Calculations with PBEsol, performed in VASP, provide the work function, surface energy and mean nearest-neighbour distance of the 12 films that contain aluminium tabulated below.

| crystal | crystal structure | film | work function (eV) | surface energy (J/m²) | mean nearest-neighbour distance (Å) |
|---|---|---|---|---|---|
| Sc2AlIn2N5(100) | C2/m | 9.1 Å | 5.1 | 2.6 | 2.112 |
| HfAlNi(10-10) | P-62m | 5.9 Å | 4.0 | 2.5 | 2.503 |
| AlNi(100) | C2/m | 21.4 Å | 4.5 | 2.1 | 2.425 |
| Al2Ru(110) | I4/mmm | 17.7 Å | 4.5 | 2.0 | 2.551 |
| ZrHfAl6(100) | I4mm | 6.0 Å | 4.4 | 1.9 | 2.815 |
| Al3Ni2(0001) | P-3m1 | 9.7 Å | 4.1 | 1.8 | 2.403 |
| Al2Pd(311) | antifluorite | 3.6 Å | 4.2 | 1.7 | 2.430 |
| ZnAl2(10-10) | CdI2 type | 7.3 Å | 4.2 | 1.0 | 2.658 |
| Al7Cu(110) | Pmmm | 4.6 Å | 4.3 | 1.0 | 2.721 |
| Al5SbAs2P2(010) | Imm2 | 6.0 Å | 5.0 | 0.9 | 2.423 |
| Al3Sn(100) | I4/mmm | 8.5 Å | 4.3 | 0.7 | 2.892 |
| AlAs(11-20) | NiAs type | 3.7 Å | 5.6 | 0.4 | 2.584 |

No clear relation between mean nearest-neighbour distance and work function can be seen in this table.